### The elastic constant C12, Young's modulus and volume per atom of crystals that contain tin

We calculated the elastic constant C12, Young's modulus and volume per atom for 10 crystals that contain tin with PET-MAD-S 1.6 in UPET. The results are given in the table.

```
crystal	structure	C12 (GPa)	Young's modulus (GPa)	volume per atom (Å³)
Ge3SnPb4	R3m	31.47	43.6	33.72
SiSn2Pb	P-4m2	26.26	51.2	32.55
GeSn3	P-4m2	22.74	53.0	32.29
Ge3Sn3P6N2	P-6	23.84	69.2	23.08
TiSn3S8	R-3m	28.94	70.2	22.87
Si5Sn	I-4m2	33.44	114.0	22.33
GeSn2C	P-4m2	47.54	95.7	21.76
CuAuSn	R-3m	76.85	51.1	19.12
Au7Sn	Fm-3m	103.47	41.3	18.41
Ru4GeSn3	R3	97.68	162.9	16.58
```

The table showed a tendency for the volume per atom to be smaller in crystals whose elastic constant C12 was higher. For Ge3SnPb4 compared with Ge3Sn3P6N2, the tendency was reversed. The elastic constant C12 was 31.47 GPa against 23.84 GPa, while the volume per atom was 33.72 Å³ against 23.08 Å³, so Ge3SnPb4 had the higher elastic constant C12 and still the larger volume per atom. At one end of the range stood Au7Sn, with an elastic constant C12 of 103.47 GPa, the highest elastic constant C12 in the table. At the other end stood GeSn3, with 22.74 GPa.